# Results for crystals with the rock-salt structure: lattice parameter a and density

We calculate the lattice parameter a and density of 11 crystals with the rock-salt structure with PBE, using VASP 6.6.1, and collect the values in the table below. The calculations do not produce the mean atomic mass. It comes directly from the chemical formula.

```
crystal,a (Å),density (g/cm³),mean atomic mass (u)
GeBr,6.052,4.6,76.3
BaTe,7.089,4.9,132.5
CaHf,6.322,5.7,109.3
LaH,5.269,6.4,70.0
LaSe,6.100,6.4,108.9
ZrN,4.595,7.2,52.6
TlF,5.678,8.1,111.7
MoBi,5.690,11.0,152.5
OsF,4.924,11.6,104.6
AgW,5.342,12.7,145.9
BeIr,4.567,14.0,100.6
```

BaTe has the largest lattice parameter a in the table, at 7.089 Å, and BeIr the smallest, at 4.567 Å. Where the lattice parameter a is larger, the density is mostly lower.

Counter to this tendency, the density of MoBi (11.0 g/cm³) is higher than that of LaH (6.4 g/cm³), even though the lattice parameter a of MoBi is larger (5.690 Å vs 5.269 Å). AgW and ZrN also depart from the tendency: AgW has the larger lattice parameter a (5.342 Å against 4.595 Å), yet its density is higher (12.7 g/cm³ against 7.2 g/cm³).